This table gives calculated Debye temperature, bulk modulus, shear modulus and density for 15 crystals that contain indium. The method is SevenNet-l3i5, and the calculations were done in SevenNet 0.13.0.

| crystal | structure | elastic Debye temperature (K) | bulk modulus (GPa) | shear modulus (GPa) | density (g/cm³) |
|---|---|---|---|---|---|
| GaInBiAs | P3m1 | 148 | 37.35 | 12.0 | 6.085 |
| InCd2N | R-3m | 175 | 56.12 | 14.7 | 7.469 |
| GaInSb2 | P3m1 | 170 | 34.57 | 14.4 | 5.347 |
| AlGa3In2N6 | P31m | 508 | 156.32 | 76.0 | 5.920 |
| Zr3InN4 | Pm-3m | 521 | 240.26 | 96.7 | 7.346 |
| Al3InAs3P | Amm2 | 330 | 64.20 | 31.9 | 3.856 |
| Ga4InAs5 | I-4m2 | 266 | 57.07 | 28.0 | 5.117 |
| GaIn5N6 | R3 | 389 | 132.18 | 55.3 | 6.584 |
| Sc2AlInO6 | R3 | 605 | 171.61 | 80.2 | 4.797 |
| AlInCu2O4 | C2/m | 440 | 147.54 | 51.9 | 5.673 |
| In4AsP3 | P-43m | 281 | 56.96 | 31.1 | 4.784 |
| YInCu2 | Heusler | 238 | 84.51 | 26.3 | 7.478 |
| In3SbP2 | I-4m2 | 235 | 46.85 | 23.8 | 4.927 |
| MgGaInO4 | Imma | 492 | 142.80 | 61.5 | 5.377 |
| YSc2In2N5 | Cmcm | 551 | 164.97 | 93.9 | 6.177 |

At one end of the density column stands YInCu2 with 7.478 g/cm³. At the other end stands Al3InAs3P with 3.856 g/cm³. Between the density and the bulk modulus, this table shows no clear connection. Taken as a group, the 3 crystals that contain phosphorus have a mean density of 4.522 g/cm³. The remaining crystals have a mean of 6.114 g/cm³. The density of InCd2N is 7.469 g/cm³, close to the 7.346 g/cm³ of Zr3InN4. The bulk modulus, however, is 56.12 GPa for InCd2N and 240.26 GPa for Zr3InN4.